Computed maximum atomic spin moment and density of states near the Fermi level for crystals that contain titanium

For 11 crystals that contain titanium I computed the maximum atomic spin moment and density of states near the Fermi level with r2SCAN+rVV10. The calculations were carried out in VASP 6.6.1, and the table summarizes the results. For the geometries, I used structures relaxed beforehand with a different method, r2SCAN. The mean atomic mass is given for reference and comes from the chemical formula, not from any calculation.

```
crystal             max. spin moment of an atom (μB)  DOS within 0.2 eV of the Fermi level (states/eV per atom)  mean atomic mass (u)
LaTiAl2O6 (P4/mmm)                              1.06                                                       0.13                    34
Sr2TiRuO6 (I4/m)                                1.46                                                       0.22                    42
HfTiCrN3 (Imm2)                                 2.81                                                       0.30                    53
Sr2TiCrO6 (Fm-3m)                               2.04                                                       0.36                    37
Y3TiO6 (P-62m)                                  0.68                                                       0.41                    41
TiTaO4 (Cmmm)                                   0.60                                                       0.42                    49
Ti2Cu5AgW2 (P4mm)                               0.32                                                       0.42                    89
Ti2Cu5AgMo2 (P4mm)                              0.33                                                       0.43                    71
Ti2Ta2Cu5Ag (P4mm)                              0.35                                                       0.59                    88
LaSc2TiO6 (R3)                                  0.78                                                       0.59                    37
Ti2Nb2Cu5Ag (P4mm)                              0.34                                                       0.63                    71
```

At 2.81 μB, the maximum atomic spin moment of HfTiCrN3 is the largest in the table. The smallest maximum atomic spin moment, 0.32 μB, belongs to Ti2Cu5AgW2. I observe a general tendency for the mean atomic mass to be lower in crystals whose maximum atomic spin moment is larger, with some exceptions.

This does not hold for HfTiCrN3 and LaSc2TiO6. Although HfTiCrN3 has the larger maximum atomic spin moment (2.81 μB against 0.78 μB), its mean atomic mass (53 u) is higher than that of LaSc2TiO6 (37 u). Of the crystals in the table, 4 contain copper. Their maximum atomic spin moment averages 0.34 μB, against 1.35 μB for all others.